## Mean nearest-neighbour distance, net spin moment per atom and density, computed for crystals that contain iron

The table lists mean nearest-neighbour distance, net spin moment per atom and density for 6 crystals that contain iron. All values were calculated at the r2SCAN+rVV10 level with the unnamed plane-wave code.

| crystal | structure | mean nearest-neighbour distance (Å) | net moment per atom (μB) | density (g/cm³) |
|---|---|---|---|---|
| Fe3Pt | Cu3Au type | 2.638 | 2.32 | 11.6 |
| FeBr3 | R-3 | 2.535 | 0.00 | 4.5 |
| ZnFeC2O6 | R-3 | 1.450 | 0.40 | 4.3 |
| La2ScFeO6 | R-3 | 2.091 | 0.50 | 6.3 |
| Fe2CoO4 | spinel | 1.980 | 1.86 | 5.2 |
| FeRu5Sn6 | C2/m | 2.657 | 0.48 | 9.1 |

The largest net spin moment per atom in the table is that of Fe3Pt (2.32 μB), the smallest that of FeBr3 (0.00 μB). In most cases, the higher the density, the larger the net spin moment per atom. The tendency does not hold for FeRu5Sn6 compared with Fe2CoO4. Although FeRu5Sn6 has the higher density (9.1 g/cm³, against 5.2 g/cm³ for Fe2CoO4), its net spin moment per atom of 0.48 μB is smaller than the 1.86 μB of Fe2CoO4.